**The volume per atom and density of crystals that contain oxygen**

The table below lists the volume per atom and density of 10 crystals that contain oxygen. All values were calculated with PBE+D3(BJ) using VASP 6.6.1.

```
crystal	structure	volume per atom (Å³)	density (g/cm³)
SiO2	Pna2_1	14.4	2.308
AsHO3	R-3	9.1	4.544
LiBiH4O4	P2/m	9.8	4.801
Al2CuSnO6	P-3m1	11.1	4.990
MgSn5O6	P4mm	17.3	5.698
CdSn5O6	Cm	17.4	6.393
ZnSnO3	R-3	11.7	6.606
LaBiSe2O	P4/nmm	24.7	7.023
Hg2GeSnO5	P3m1	14.8	8.366
Bi2SeO2	R-3m	20.2	8.694
```

Among the crystals listed, Bi2SeO2 has the highest density, at 8.694 g/cm³, whereas the lowest density, 2.308 g/cm³, belongs to SiO2. A tendency is seen for the density to increase with the volume per atom: crystals with a larger volume per atom mostly show a higher density. Comparison of SiO2 with LiBiH4O4 shows a departure from this pattern. The volume per atom of SiO2 is larger (14.4 Å³ compared with 9.8 Å³), whereas its density is lower (2.308 g/cm³ compared with 4.801 g/cm³). The relation used throughout is that the density is the quotient of the mean atomic mass and the volume per atom. Masses are taken in u and volumes in Å³, and the factor 1.6605 gives the density in g/cm³. The calculations do not establish that every one of these crystals can be made, and a number of them exist only on paper.